Crystals that contain magnesium: mean nearest-neighbour distance, bulk modulus, minimum direct gap and elastic constant C11

This section collects mean nearest-neighbour distance, bulk modulus, minimum direct gap and elastic constant C11 for 14 crystals that contain magnesium. The values are results of PBE calculations carried out with VASP.

| crystal | mean nearest-neighbour distance (Å) | bulk modulus (GPa) | minimum direct gap (eV) | C11 (GPa) |
|---|---|---|---|---|
| MgCd3O4 (P3m1) | 2.135 | 95.38 | 0.195 | 120.75 |
| MgCd4Se5 (R3m) | 2.657 | 45.13 | 0.733 | 69.99 |
| Mg2Ge (antifluorite) | 2.777 | 50.28 | 0.962 | 108.57 |
| MgSnN2 (I-42d) | 2.100 | 120.58 | 0.975 | 160.44 |
| MgCd2Te3 (P6_3mc) | 2.844 | 34.71 | 1.017 | 52.61 |
| MgGeSeS (R3m) | 2.680 | 56.22 | 1.159 | 105.84 |
| Mg2ZnCdO4 (R3m) | 2.174 | 146.30 | 1.359 | 247.21 |
| Mg3Zn2CdS6 (P3m1) | 2.419 | 58.90 | 1.911 | 93.93 |
| Mg4Te3Se (P3m1) | 2.727 | 36.04 | 1.948 | 54.18 |
| MgGeSn2O6 (R3) | 2.095 | 121.73 | 2.123 | 227.37 |
| Sr2MgMoO6 (Fm-3m) | 2.118 | 129.71 | 2.132 | 230.01 |
| Sr2MgWO6 (Fm-3m) | 2.126 | 131.28 | 2.946 | 234.15 |
| Mg2TiGeO6 (R3) | 1.918 | 164.61 | 3.210 | 315.08 |
| MgCl2 (I-42d) | 2.361 | 4.07 | 5.463 | 7.41 |

- The bulk modulus ranges from 4.07 GPa for MgCl2 to 164.61 GPa for Mg2TiGeO6.
- There is a general tendency for the elastic constant C11 to be higher in crystals whose bulk modulus is higher.
- Not every pair follows the rule. For Mg3Zn2CdS6 the bulk modulus is 58.90 GPa and for Mg2Ge it is 50.28 GPa, yet the elastic constant C11 of Mg3Zn2CdS6 (93.93 GPa) is lower than that of Mg2Ge (108.57 GPa).
- If the table is split into the 6 crystals that contain oxygen and the remainder, the mean bulk modulus is 131.50 GPa in the first group and 50.74 GPa in the second.